## Crystals of three elements compared by maximum atomic spin moments

Below are maximum atomic spin moments of 11 crystals of three elements. None of the values is measured. They were computed in GPAW with PBE. The structures were relaxed beforehand with PBEsol. The formula determines the mean atomic mass. No calculation was involved.

```
crystal   structure  mean atomic mass (u)  max. spin moment of an atom (μB)
SrMn2As2      P-3m1                  69.5                             3.377
K2MnF4       I4/mmm                  29.9                             4.387
Cr2AgTe4     spinel                 103.2                             2.716
Fe3CoB4      C222_1                  33.7                             1.453
MnCuSb        I-4m2                  80.1                             3.737
LiTlCo2    P6_3/mmc                  82.3                             1.422
MgNiF4         Cmmm                  26.5                             1.720
CeFeSi       P4/nmm                  74.7                             0.000
MnCoP          Pnma                  48.3                             2.542
MgMnTe2       P-4m2                  83.6                             4.156
TiNbO4        I-4m2                  34.1                             0.363
```

- K2MnF4 has the largest maximum atomic spin moment in the table: 4.387 μB. CeFeSi has the smallest: 0.000 μB.
- The mean atomic mass and the maximum atomic spin moment show no clear relation in this table.
- A mean maximum atomic spin moment of 3.640 μB holds for the 5 crystals that contain manganese. The remaining ones average 1.279 μB.
- LiTlCo2 and MgMnTe2 match closely in mean atomic mass (82.3 u, 83.6 u). They part clearly in maximum atomic spin moment (1.422 μB, 4.156 μB).